### Crystals with the bcc structure: volume per atom and density

This report covers 15 crystals with the bcc structure. Their volume per atom and density were obtained from BLYP+D4 calculations carried out with the unnamed code.

```
crystal	volume per atom (Å³)	density (g/cm³)
Li	19.61	0.59
Ca	40.02	1.66
Ti	17.02	4.67
V	13.25	6.38
Sn	27.85	7.08
Fe	11.23	8.26
Nb	18.28	8.44
Ni	10.82	9.01
Mo	15.67	10.17
Ag	17.54	10.21
Pb	31.45	10.94
Bi	31.20	11.12
Pd	15.51	11.39
Ta	18.32	16.40
Au	18.04	18.13
```

Among these crystals, Ni has the smallest volume per atom, 10.82 Å³, while Ca has the largest volume per atom, 40.02 Å³. For this set of crystals there is no obvious connection between the volume per atom and the density. Density equals the mean atomic mass divided by the volume per atom. With the mass in u and the volume in Å³, multiplying by 1.6605 gives g/cm³. Nb and Au have almost the same volume per atom, 18.28 Å³ and 18.04 Å³, but their density differs clearly, 8.44 g/cm³ against 18.13 g/cm³.